Using HSE06 as implemented in PySCF, we computed the band gaps of 8 crystals of two elements. The table below summarizes these values. All structures had previously been relaxed with PBEsol, a different method from the one used for the properties. No calculation is needed for the mean atomic mass, which follows from the formula of each crystal.

| crystal | band gap (eV) | mean atomic mass (u) |
|---|---|---|
| RbF (rock salt) | 7.630 | 52.23 |
| AlN (rock salt) | 5.899 | 20.49 |
| LiI (wurtzite) | 5.151 | 66.92 |
| SiC7 (P-43m) | 4.131 | 14.02 |
| SrTe (rock salt) | 2.469 | 107.61 |
| RuAs2 (Pnnm) | 1.080 | 83.64 |
| SiGe7 (P-43m) | 0.741 | 67.06 |
| GaSb (wurtzite) | 0.631 | 95.74 |

Of all the entries, RbF reaches the largest band gap, 7.630 eV, whereas GaSb shows the smallest, 0.631 eV. As a rule, though not without exceptions, a higher mean atomic mass goes along with a smaller band gap in this set.

The trend does not hold for RbF and SiC7. Although the mean atomic mass of RbF, 52.23 u, is higher than that of SiC7, 14.02 u, its band gap is larger, at 7.630 eV against 4.131 eV. The same kind of exception also appears for SrTe and SiGe7, where the higher mean atomic mass belongs to SrTe (107.61 u against 67.06 u) and yet the band gap of SrTe is larger, at 2.469 eV compared with 0.741 eV for SiGe7. LiI and SiGe7 have nearly the same mean atomic mass (66.92 u and 67.06 u), but their band gap differs clearly, at 5.151 eV and 0.741 eV.